### Values of bulk modulus, Debye temperature, volume per atom and shear modulus for crystals that contain lithium

With MACE-MPA-0 in MACE 0.3.16, the bulk modulus, Debye temperature, volume per atom and shear modulus were calculated for 11 crystals that contain lithium, and the table collects the results.

| crystal | bulk modulus (GPa) | elastic Debye temperature (K) | volume per atom (Å³) | shear modulus (GPa) |
|---|---|---|---|---|
| SrLi4Se2I2 (P4/mmm) | 23.51 | 189.7 | 28.955 | 10 |
| Li2AgBi (Cmcm) | 29.43 | 181.3 | 21.709 | 15 |
| Li2HgSiSe4 (I-42m) | 31.15 | 203.6 | 24.706 | 15 |
| BaLiPdH3 (P6_3/mmc) | 44.30 | 246.6 | 14.771 | 16 |
| Li2Se (antifluorite) | 35.89 | 387.6 | 18.451 | 27 |
| LiInSi (half-Heusler) | 51.72 | 313.6 | 20.385 | 27 |
| LiHgO (P4/mmm) | 69.43 | 255.2 | 13.703 | 30 |
| LiTbPb (half-Heusler) | 47.21 | 224.3 | 24.624 | 33 |
| Li4ZnGeO4 (C2/m) | 68.94 | 489.6 | 10.793 | 38 |
| CsLi6BiO6 (R-3m) | 85.75 | 489.6 | 11.791 | 55 |
| Li2GaInO4 (P2/m) | 106.80 | 507.3 | 10.230 | 59 |

At the extremes of volume per atom stand SrLi4Se2I2 with 28.955 Å³ and Li2GaInO4 with 10.230 Å³. A larger volume per atom mostly goes with a lower Debye temperature. A counterexample is Li2HgSiSe4, whose volume per atom of 24.706 Å³ is larger than the 21.709 Å³ of Li2AgBi, while its Debye temperature, 203.6 K, is higher than the 181.3 K found for Li2AgBi. Averaged over the 4 crystals that contain oxygen, the volume per atom is 11.629 Å³, against 21.943 Å³ for the rest. Calculations of this kind do not show whether all of these crystals can be made, and some exist only on paper.